The density and volume per atom in the following table were computed in CP2K with PBE, for 16 crystals that contain titanium. Unlike the other columns, the mean atomic mass was not calculated but taken from the formula. One limitation is that calculations of this kind can't tell whether all these crystals can be made. Some of them have only been described on paper.

```
crystal,density (g/cm³),volume per atom (Å³),mean atomic mass (u)
RbTi2PC (P4mm),3.141,23.71,44.8
NaLaTi2S6 (P4/mmm),3.494,21.39,45.0
ZrTi3S8 (C222),3.230,21.05,40.9
TiNb (Pmmn),6.528,17.90,70.4
TiAl8CuRh2 (Cmmm),4.147,17.79,44.4
HfTiSi2Ge2 (P2),7.262,16.30,71.3
TiTa2VSi4 (P2/m),7.339,16.21,71.6
HfTiCu2Ge2 (Cmmm),8.779,15.72,83.1
TiTa2MoSi8 (Pmm2),6.854,14.75,60.9
TiPtSi2 (Pmn2_1),8.501,14.61,74.8
TiSi (Cmmm),4.324,14.58,38.0
TiVRu2 (Heusler),8.880,14.07,75.2
HfTi2NbO8 (Cm),5.135,13.34,41.3
NaTi2BiO6 (I-42m),5.996,11.73,42.4
ZrTiZn2O6 (R-3),5.341,11.37,36.6
Ti2VCN2 (Immm),5.451,9.48,31.1
```

The lowest density belongs to RbTi2PC, at 3.141 g/cm³. The highest belongs to TiVRu2, at 8.880 g/cm³. As a rule, a higher density goes with a higher mean atomic mass in this table, with some exceptions. This does not hold for Ti2VCN2 and RbTi2PC. Although Ti2VCN2 has a higher density, 5.451 g/cm³ against 3.141 g/cm³, its mean atomic mass of 31.1 u is lower than the 44.8 u of RbTi2PC. Although the atoms of RbTi2PC are heavier than those of Ti2VCN2, RbTi2PC has the lower density. The reason is the volume per atom, which is 23.71 Å³ for RbTi2PC and 9.48 Å³ for Ti2VCN2. The same happens with ZrTiZn2O6 and NaLaTi2S6. Although ZrTiZn2O6 has a higher density than NaLaTi2S6 (5.341 g/cm³ versus 3.494 g/cm³), it has a mean atomic mass of 36.6 u, which is lower than the 45.0 u found for NaLaTi2S6. NaLaTi2S6 is the less dense of the two even though its atoms are heavier, because they take up more room: a volume per atom of 21.39 Å³ against 11.37 Å³ for ZrTiZn2O6.